Calculations with SIESTA at the LDA level have now been completed for 20 crystals of the NiAs type, and the table gives their Fermi velocity and lattice parameter c.

```
crystal,mean Fermi velocity (×10⁵ m/s),c (Å)
AlAg,9.11,8.72
HfSe,5.22,7.39
GaTe,9.65,7.06
MnSi,2.99,7.00
NbAs,2.65,6.91
HgS,4.44,6.49
AlSb,7.32,6.45
VP,2.57,6.24
CrP,3.60,5.92
CrSb,4.34,5.71
PdSb,8.26,5.53
ZnPt,5.42,5.50
PtBi,9.12,5.44
PtPb,7.98,5.43
PtSb,7.85,5.42
PtSn,9.86,5.40
LiBi,6.59,5.32
NbC,4.26,5.29
PtSi,8.73,5.26
NiSe,4.18,5.04
```

The largest lattice parameter c in the table belongs to AlAg, at 8.72 Å, and the smallest to NiSe, at 5.04 Å. Here, lattice parameter c seems unrelated to Fermi velocity. The 6 crystals that contain platinum have a mean lattice parameter c of 5.41 Å, and the others one of 6.36 Å.